This table collects calculated elastic constant C11 and elastic constant C12 for 19 crystals of space group R-3m, obtained with MACE-MPA-0 as implemented in MACE.

```
crystal     C11 (GPa)  C12 (GPa)
LuYAu6            140      87.63
Zr4HfO10          346     148.52
AlInCu2O4         173      82.12
NiAgPt2           314     158.14
HoScSb2           114      32.13
Fe3Pd2            243     110.41
Al2Tl2CoAu         86      21.75
CoCuS2            102      38.09
TaNb2CrN4         382     228.94
Bi                 50      23.70
Sc3Zn2InO8        252     109.52
Sb                 71      25.14
Au3Pd3Sb2         144     120.96
Pb7Se5S2           73      26.29
LuCuO2            198      71.84
Sn2Se3S            68      23.49
Sc5In2N7          381     112.57
Li4AlAgPt2        124      64.07
Sc4BN5            308     227.12
```

On the whole, the elastic constant C12 follows the elastic constant C11, with a higher elastic constant C11 usually accompanied by a higher elastic constant C12. Compared with Au3Pd3Sb2, Sc3Zn2InO8 has the higher elastic constant C11 (252 GPa against 144 GPa), but its elastic constant C12, 109.52 GPa, is lower than the 120.96 GPa of Au3Pd3Sb2. Averaged over the 3 crystals that contain nitrogen, the elastic constant C11 is 357 GPa, compared with 156 GPa for the rest.